The table lists the electron affinity, ionisation energy and minimum direct gap of 16 single layers, calculated with r2SCAN in VASP 6.6.1. Before these calculations, all structures had been relaxed with PBE.

```
crystal,electron affinity (eV),ionisation energy (eV),minimum direct gap (eV)
CrCl3,5.0,7.653,2.653
HfTiSe3S,5.4,5.683,0.244
CrHg2O4,5.8,7.871,2.049
Sn2SeS,3.2,4.627,1.539
Mg2Br3Cl,2.1,7.781,5.714
In3Se2S,4.5,6.334,1.952
BiSbI6,4.0,6.562,2.688
ZnSnBr6,5.2,7.546,2.398
NbReS4,4.6,5.900,1.632
SnPbCl4,4.2,7.042,3.256
SnPbF8,7.9,10.863,2.932
ZrTiPtS6,5.3,6.443,1.433
Hg2Br3Cl,4.3,7.646,3.329
InBiTe2Se,4.9,5.601,0.662
MoSeS,4.2,5.795,1.627
Bi2Se3,5.1,6.262,1.539
```

Crystals with a higher ionisation energy mostly have a larger minimum direct gap as well. The tendency does not hold for CrHg2O4 and SnPbCl4. Although CrHg2O4 has the higher ionisation energy, 7.871 eV against 7.042 eV, its minimum direct gap of 2.049 eV is smaller than the 3.256 eV of SnPbCl4. Averaged over the 4 crystals that contain chlorine, the minimum direct gap is 3.738 eV. Over the remaining crystals it is 1.725 eV. CrCl3 and Mg2Br3Cl have nearly the same ionisation energy (7.653 eV and 7.781 eV) but clearly different minimum direct gaps (2.653 eV and 5.714 eV). The minimum direct gap ranges from 0.244 eV for HfTiSe3S to 5.714 eV for Mg2Br3Cl.